This table covers 6 crystals that contain nitrogen. Their maximum zone-centre phonon frequency without LO shift and formation energy were calculated with PBE using Quantum ESPRESSO.

\begin{tabular}{lrr}
\hline
crystal & max. phonon at Γ, no LO shift (cm⁻¹) & formation energy (eV/atom) \\
\hline
Zn2PbN2 (P-3m1) & 345.4 & 0.3746 \\
AlGaAs2N4 (P3m1) & 815.8 & 0.0671 \\
Ga3InN4 (Pm) & 662.6 & -0.2843 \\
GaAlN2 (P3m1) & 685.5 & -0.9273 \\
Sc3InN4 (P-43m) & 602.9 & -1.1951 \\
Y2ScInN4 (C2/m) & 555.3 & -1.2297 \\
\hline
\end{tabular}

Sorting the table by maximum zone-centre phonon frequency without LO shift does not bring the formation energies into any clear order. The 3 crystals that contain indium have a mean formation energy of -0.9030 eV/atom. The others average -0.1619 eV/atom.